## Crystals of the CdI2 type: density of states near the Fermi level, mean nearest-neighbour distance and lattice parameter c

The table lists 10 crystals of the CdI2 type together with their density of states near the Fermi level, mean nearest-neighbour distance and lattice parameter c, as calculated with optB88-vdW in SIESTA. The mean atomic mass in the table follows from the formula alone, so no calculation was needed for it.

\begin{tabular}{lrrrr}
\hline
crystal & DOS within 0.2 eV of the Fermi level (states/eV per atom) & mean nearest-neighbour distance (Å) & c (Å) & mean atomic mass (u) \\
\hline
V2C & 0.50 & 2.0326 & 4.52 & 37.96 \\
Ta2C & 0.24 & 2.2023 & 4.96 & 124.64 \\
PdSe2 & 0.44 & 2.5733 & 5.02 & 88.12 \\
Cu2Pt & 0.35 & 2.5781 & 6.39 & 107.39 \\
TaSe2 & 0.59 & 2.6281 & 6.30 & 112.96 \\
IrTe2 & 0.67 & 2.7163 & 5.69 & 149.14 \\
PdTe2 & 0.51 & 2.7686 & 5.29 & 120.54 \\
SiTe2 & 0.48 & 2.7834 & 6.79 & 94.43 \\
Ag2Pt & 0.37 & 2.8521 & 7.18 & 136.94 \\
HfTe2 & 0.24 & 2.9036 & 6.78 & 144.56 \\
\hline
\end{tabular}

At the top end of the mean nearest-neighbour distance column is HfTe2 (2.9036 Å), and at the bottom end is V2C (2.0326 Å). On the whole, the lattice parameter c follows the mean nearest-neighbour distance upward, although some crystals may not fit the trend. The trend does not hold for PdTe2 compared with Cu2Pt. With 2.7686 Å against 2.5781 Å, PdTe2 has the larger mean nearest-neighbour distance, but its lattice parameter c of 5.29 Å is smaller than that of Cu2Pt, which is 6.39 Å.